Density, lattice parameter a and density of states near the Fermi level of crystals with the Heusler structure

Here are the density, lattice parameter a and density of states near the Fermi level for 9 crystals with the Heusler structure. All values were calculated with PW91, using VASP.

```
crystal  density (g/cm³)   a (Å)  DOS within 0.2 eV of the Fermi level (states/eV per atom)
RbTl2Bi            8.184  8.2947                                                      0.181
LiGa2Pt            9.559  6.1908                                                      0.231
LiGa2Rh            7.342  6.0871                                                      0.420
VCo2Si             7.168  5.6717                                                      1.068
LiGa2Ir            9.882  6.1054                                                      0.420
LiGa2Ru            7.339  6.0728                                                      0.428
LiMg2Ag            3.650  6.6751                                                      0.344
VOs2Si            14.180  5.9929                                                      0.581
VMn2Si             6.899  5.6657                                                      0.718
```

The density of states near the Fermi level and the lattice parameter a mostly move in opposite directions here: when the density of states near the Fermi level is higher, the lattice parameter a tends to be smaller. This does not hold for VCo2Si and VMn2Si. Although VCo2Si has a higher density of states near the Fermi level, 1.068 states/eV per atom against 0.718 states/eV per atom, its lattice parameter a of 5.6717 Å is larger than the 5.6657 Å of VMn2Si. VCo2Si has the highest density of states near the Fermi level in the table, 1.068 states/eV per atom, and RbTl2Bi the lowest, 0.181 states/eV per atom.